## Calculated ionisation energy and band gap for films that contain indium

Calculated with HSE06@PBE in GPAW, the ionisation energy and band gap of 15 films that contain indium are collected in the table below. Before these calculations, all structures had been relaxed with PBEsol.

| crystal | crystal structure | film | ionisation energy (eV) | band gap (eV) |
|---|---|---|---|---|
| InP(10-10) | wurtzite | 3.6 Å | 5.685 | 2.421 |
| InTlS2(11-20) | R-3m | 3.8 Å | 6.397 | 2.541 |
| InHO2(100) | Pmn2_1 | 9.9 Å | 7.835 | 3.356 |
| Al2InAs3(11-20) | P3m1 | 8.2 Å | 5.602 | 1.764 |
| AlIn2N3(100) | Cmc2_1 | 10.2 Å | 6.045 | 1.929 |
| InAgO2(11-20) | R-3m | 9.9 Å | 6.094 | 1.585 |
| Ga2InP3(100) | I-4m2 | 5.9 Å | 5.605 | 0.915 |
| Ga3InN4(010) | Cm | 6.5 Å | 6.424 | 2.335 |
| Al3Ga2InAs6(010) | Cm | 12.2 Å | 5.509 | 1.538 |
| Hf2In2O7(010) | C2/m | 13.5 Å | 8.252 | 4.269 |
| Ga5InAs6(10-10) | P31m | 12.1 Å | 5.410 | 1.782 |
| GaInO3(10-10) | P6_3/mmc | 11.5 Å | 7.245 | 2.575 |
| AlInO3(11-20) | R3c | 7.7 Å | 7.822 | 3.308 |
| Al2GaIn2P5(010) | Cm | 6.0 Å | 5.911 | 1.255 |
| AlGa3In2As6(10-10) | P31m | 12.3 Å | 5.315 | 1.635 |

The ionisation energy and the band gap mostly rise together across the table. The tendency fails for Al2GaIn2P5(010) and Ga5InAs6(10-10). Although Al2GaIn2P5(010) has the higher ionisation energy, 5.911 eV against 5.410 eV, its band gap of 1.255 eV is smaller than the 1.782 eV of Ga5InAs6(10-10). For InP(10-10), the ionisation energy is 5.685 eV and the band gap 2.421 eV. For Ga2InP3(100), these are 5.605 eV and 0.915 eV, close in the first but not in the second.